For 20 films that contain silver, the surface energy and mean nearest-neighbour distance were calculated with PET-MAD-S 1.6 using UPET 0.3.1. The results are given in the table.

```
crystal,crystal structure,film,surface energy (J/m²),mean nearest-neighbour distance (Å)
LiAg(110),CsCl type,9.0 Å,0.64,2.687
AlCuAg(11-20),P3m1,5.6 Å,1.19,2.498
Ag2Pd(001),Immm,8.6 Å,1.18,2.784
BaAgAs(11-20),P6_3/mmc,9.1 Å,0.77,2.803
AlAg(11-20),WC type,4.5 Å,1.13,2.661
AgCl(001),rock salt,5.4 Å,0.19,2.663
AgW3(010),Cmmm,8.8 Å,2.64,2.653
Ba2AgSb(110),Heusler,8.9 Å,0.50,3.551
RbHfAgTe3(010),P2_1/m,6.3 Å,0.46,2.890
Ag3Sn(0001),P6_3/mmc,9.5 Å,0.72,2.950
Al6Ag(11-20),R-3,3.8 Å,1.04,2.665
CoAgO2(11-20),R-3m,4.3 Å,1.79,1.898
GaAgSe2(110),I-42d,8.4 Å,0.35,2.427
LuYAgOs(110),F-43m,4.8 Å,1.26,2.767
AgGaS2(110),I-42d,6.1 Å,0.48,2.282
AgPt(10-10),R-3m,6.5 Å,1.52,2.725
GaAgO2(11-20),R-3m,4.5 Å,1.17,1.915
InAg3(111),Cu3Au type,9.8 Å,0.71,2.941
LaZnAgAs2(11-20),P3m1,4.3 Å,0.69,2.587
CuAgSnSe3(010),Cm,4.1 Å,0.30,2.420
```

The data give no indication of a systematic dependence of the surface energy on the mean nearest-neighbour distance. With mean nearest-neighbour distance values of 2.653 Å and 2.665 Å, AgW3(010) and Al6Ag(11-20) are nearly identical in this respect, yet their surface energy values, 2.64 J/m² and 1.04 J/m², differ clearly. With 2.64 J/m², the surface energy of AgW3(010) is the highest in the set. With 0.19 J/m², that of AgCl(001) is the lowest.